In this example, GPAW 26.7.0 and SCAN were used to calculate the band gap, density and volume per atom for 15 crystals of space group P-4m2, and the results are collected in the table below. Only the mean atomic mass is not calculated here. It is simply derived from the formula of each crystal.

\begin{tabular}{lrrrr}
\hline
crystal & mean atomic mass (u) & band gap (eV) & density (g/cm³) & volume per atom (Å³) \\
\hline
MgCdS2 & 50.2 & 2.6 & 3.505 & 23.788 \\
In2SbAs & 106.6 & 0.0 & 5.665 & 31.238 \\
GaAlSb2 & 85.1 & 0.6 & 4.910 & 28.762 \\
Si3Ge & 39.2 & 0.6 & 3.154 & 20.651 \\
NaTiCuN2 & 32.5 & 1.3 & 3.920 & 13.759 \\
ZnHgSe2 & 106.0 & 0.3 & 6.871 & 25.613 \\
AlGa2InAs4 & 72.6 & 0.7 & 5.007 & 24.083 \\
GaAlP2 & 39.7 & 1.9 & 3.214 & 20.491 \\
Mg2SeS & 39.9 & 3.5 & 2.724 & 24.330 \\
AlGa2InP4 & 50.6 & 1.7 & 3.882 & 21.664 \\
CdZnS2 & 60.5 & 1.9 & 4.557 & 22.037 \\
ScAlN2 & 25.0 & 2.5 & 3.368 & 12.320 \\
Li2Zn2AsP & 41.8 & 1.3 & 4.286 & 16.179 \\
HfSiC2 & 57.6 & 0.0 & 7.372 & 12.986 \\
KTiCuN2 & 35.7 & 1.2 & 3.770 & 15.727 \\
\hline
\end{tabular}

A quick scan shows that the volume per atom ranges from 12.320 Å³ for ScAlN2 up to 31.238 Å³ for In2SbAs. As a general pattern, the mean atomic mass tends to be higher where the volume per atom is larger. Some crystals may not follow it.

Not every pair follows it. Compare Si3Ge and HfSiC2: the volume per atom of Si3Ge is 20.651 Å³, that of HfSiC2 is 12.986 Å³, but for the mean atomic mass we find 39.2 u for Si3Ge and 57.6 u for HfSiC2, so the mean atomic mass of Si3Ge is lower. Even with almost the same volume per atom, 24.083 Å³ for AlGa2InAs4 and 24.330 Å³ for Mg2SeS, these two crystals differ clearly in mean atomic mass, at 72.6 u and 39.9 u. On average, the volume per atom is 13.935 Å³ for the 3 crystals that contain nitrogen and 22.652 Å³ for the remaining ones. These results do not tell us which of the crystals can be made. Some of them have only ever existed on paper.